### Density, mean nearest-neighbour distance, effective electron mass and minimum direct gap for crystals of space group F-43m

Below are the density, mean nearest-neighbour distance, effective electron mass and minimum direct gap of 9 crystals of space group F-43m. All values were calculated at the PBE level with VASP. Calculations of this kind do not establish whether all of these crystals can actually be made, and some of them exist only on paper.

```
crystal     density (g/cm³)  mean nearest-neighbour distance (Å)  electron mass (mₑ)  minimum direct gap (eV)
MoTeBr                  6.5                                 2.71               0.866                     0.42
GeCO4                   2.7                                 1.44               0.544                     3.16
Li5SbO                  2.4                                 2.13               0.116                     0.71
BaCaHfTiO6              6.2                                 2.17               0.652                     2.43
SrCaZrTiO6              4.6                                 2.15               0.613                     2.42
CaZrTiPbO6              6.1                                 2.15               0.681                     2.48
K2CaZrO4                2.1                                 2.48               0.534                     1.55
SrSeO4                  3.5                                 1.91               0.417                     2.94
KNaGeF6                 2.9                                 2.01               0.690                     5.69
```

The minimum direct gap and the mean nearest-neighbour distance broadly move in opposite directions. Crystals with a larger minimum direct gap mostly have a smaller mean nearest-neighbour distance. An exception is BaCaHfTiO6: its minimum direct gap (2.43 eV) is larger than that of Li5SbO (0.71 eV), yet its mean nearest-neighbour distance (2.17 Å) is larger than that of Li5SbO (2.13 Å). Of the crystals listed, MoTeBr has the largest mean nearest-neighbour distance, at 2.71 Å, while GeCO4 has the smallest, at 1.44 Å.